**Density of states near the Fermi level and change in volume per atom of point defects in crystals that contain ruthenium: calculated values**

The table lists the density of states near the Fermi level and change in volume per atom of 9 point defects in crystals that contain ruthenium. I calculated all values with LDA in GPAW 26.7.0.

| crystal | crystal structure | defect | DOS within 0.4 eV of the Fermi level (states/eV per atom) | change in volume (%) |
|---|---|---|---|---|
| ZnRu2Si | P4/mmm | 25% Fe | 0.79 | -2.871 |
| Al4CuRu | P4/mmm | 12.5% Zn | 0.35 | -0.686 |
| Ga4CuRu | Pmmm | Ir-doped, cell of 24 atoms | 0.36 | -0.029 |
| ScRu3C | Pm-3m | 25% Hf | 0.54 | 0.118 |
| RuO2 | rutile | 25% N | 0.78 | 0.599 |
| Al6NiRu | P-6m2 | Ag-doped, cell of 32 atoms | 0.33 | 1.398 |
| Hf2Ru2AsP | P-6 | Pb-doped, cell of 36 atoms | 0.49 | 1.735 |
| Ti4AlRu5 | P4/mmm | 25% Hf | 0.30 | 3.505 |
| NiRu | R-3m | 25% Pt, −0.8% biaxial strain in the (0001) plane | 1.32 | 3.646 |

The largest change in volume per atom in the table belongs to NiRu with 25% Pt (3.646 %), the smallest to ZnRu2Si with 25% Fe (-2.871 %). There is no clear trend linking the change in volume per atom to the density of states near the Fermi level in these results.